The table below gives the band gap and density for 13 crystals that contain tellurium. All values were obtained from PBEsol calculations carried out in the unnamed code.

```json
[
  {"crystal": "Mg5CdTe6", "structure": "Pm", "band gap (eV)": 1.93, "density (g/cm³)": 4.1},
  {"crystal": "ZnBe2CdTe3Se", "structure": "Cm", "band gap (eV)": 1.57, "density (g/cm³)": 5.5},
  {"crystal": "MgZn3Te4", "structure": "P6_3mc", "band gap (eV)": 1.39, "density (g/cm³)": 5.2},
  {"crystal": "MgZn2Te3", "structure": "Cm", "band gap (eV)": 1.27, "density (g/cm³)": 5.0},
  {"crystal": "Mg2Cd2HgTe3Se2", "structure": "C2", "band gap (eV)": 0.86, "density (g/cm³)": 5.4},
  {"crystal": "Al3AgAs2Te2", "structure": "P-4m2", "band gap (eV)": 0.80, "density (g/cm³)": 4.7},
  {"crystal": "MgTe", "structure": "rock salt", "band gap (eV)": 0.45, "density (g/cm³)": 4.9},
  {"crystal": "Ba3Hf2Te7", "structure": "I4/mmm", "band gap (eV)": 0.00, "density (g/cm³)": 6.5},
  {"crystal": "ScGeBiTe4", "structure": "Cmme", "band gap (eV)": 0.00, "density (g/cm³)": 6.5},
  {"crystal": "Sc2TeSe", "structure": "R-3m", "band gap (eV)": 0.00, "density (g/cm³)": 5.6},
  {"crystal": "GeSn2Te2Se2", "structure": "C2/m", "band gap (eV)": 0.00, "density (g/cm³)": 6.3},
  {"crystal": "FeCoTeC", "structure": "Pmn2_1", "band gap (eV)": 0.00, "density (g/cm³)": 8.0},
  {"crystal": "CoTe", "structure": "NiAs type", "band gap (eV)": 0.00, "density (g/cm³)": 9.3}
]
```

In general, the density decreases as the band gap increases, so that a larger band gap mostly goes with a lower density. Comparing ZnBe2CdTe3Se and Al3AgAs2Te2 shows a deviation from this behaviour, since ZnBe2CdTe3Se combines a larger band gap (1.57 eV against 0.80 eV) with a density that is higher (5.5 g/cm³ against 4.7 g/cm³). Another deviation is found when MgZn3Te4 is compared with MgTe. The larger band gap belongs to MgZn3Te4 (1.39 eV, compared with 0.45 eV for MgTe), but the density of MgZn3Te4, 5.2 g/cm³, is higher than that of MgTe, 4.9 g/cm³.